Density and mean nearest-neighbour distance for crystals that contain tellurium

I computed density and mean nearest-neighbour distance for 12 crystals that contain tellurium with PBE, using GPAW 26.7.0. The results are in the table. I took the mean atomic mass from the formula, not from the calculations.

```
crystal,structure,density (g/cm³),mean atomic mass (u),mean nearest-neighbour distance (Å)
TlBiTeSe,P4/mmm,8.21,155,3.144
Hg2TeSe,R3m,7.48,152,2.755
CdPbTeSe,R3m,7.52,132,3.000
CsYZnTe3,Cmcm,4.95,112,2.957
MnCdTe2,P-3m1,6.60,106,2.948
VTe2,CdI2 type,6.16,102,2.707
GeSnTeSe,P1,5.65,99,2.754
Sn3TeSeS,Imm2,5.72,99,2.921
LiMn2Te4,spinel,5.58,90,2.701
Ag2As2TeSe2S3,Cm,4.36,75,2.427
Zn2TeS,P4/mmm,5.89,73,2.735
ScCuTeO,Pmm2,5.64,63,2.204
```

TlBiTeSe has the largest mean nearest-neighbour distance in the table, 3.144 Å. ScCuTeO has the smallest, 2.204 Å. A higher mean atomic mass tends to go with a larger mean nearest-neighbour distance, though not in every case. Compare Hg2TeSe and CsYZnTe3. The mean atomic mass of Hg2TeSe is higher (152 u against 112 u), but its mean nearest-neighbour distance, 2.755 Å, is smaller than that of CsYZnTe3, 2.957 Å.

I cannot tell from these calculations whether every crystal here can be made. Some of them exist only on paper.